# Computed Young's modulus and volume per atom of selected crystals of three elements

The following table gives calculated Young's modulus and volume per atom for 16 crystals of three elements. The calculations used LDA and were carried out with CP2K 2026.2.

| crystal | Young's modulus (GPa) | volume per atom (Å³) |
|---|---|---|
| Ti4CN3 (Pm-3m) | 560.8 | 9.201 |
| B2AsN (P-4m2) | 439.4 | 9.190 |
| MgSiN2 (P3m1) | 225.4 | 10.690 |
| GaBP2 (P-4m2) | 213.8 | 15.196 |
| B2TeC (P3m1) | 117.5 | 12.168 |
| ZnNi2Ge (Heusler) | 108.1 | 11.373 |
| MoTeSe (P6_3mc) | 87.6 | 22.050 |
| Ca4TeSe3 (Pm-3m) | 87.3 | 26.100 |
| GaAlSb2 (R3m) | 83.4 | 28.093 |
| Mo2Te3Se (P-3m1) | 81.6 | 23.432 |
| Ni4Te3Se (P4mm) | 71.0 | 18.608 |
| ZrTiSe4 (P-3m1) | 67.6 | 21.851 |
| CaH2O2 (P-3m1) | 65.6 | 9.961 |
| In2SbAs (P-4m2) | 63.8 | 30.626 |
| Al2TeSe (P6_3mc) | 42.3 | 27.055 |
| In2Se2S (P-3m1) | 39.4 | 23.777 |

The Young's modulus and the volume per atom broadly move in opposite directions: where the Young's modulus is higher, the volume per atom is usually smaller. The tendency does not hold for MoTeSe and CaH2O2. Although the Young's modulus of MoTeSe is higher (87.6 GPa compared with 65.6 GPa), its volume per atom, 22.050 Å³, is larger than that of CaH2O2, 9.961 Å³. The 3 crystals that contain nitrogen have a mean Young's modulus of 408.5 GPa, compared with 86.8 GPa for the others. As is usual for LDA, the volumes here are expected to be slightly smaller than measured, and the densities slightly higher.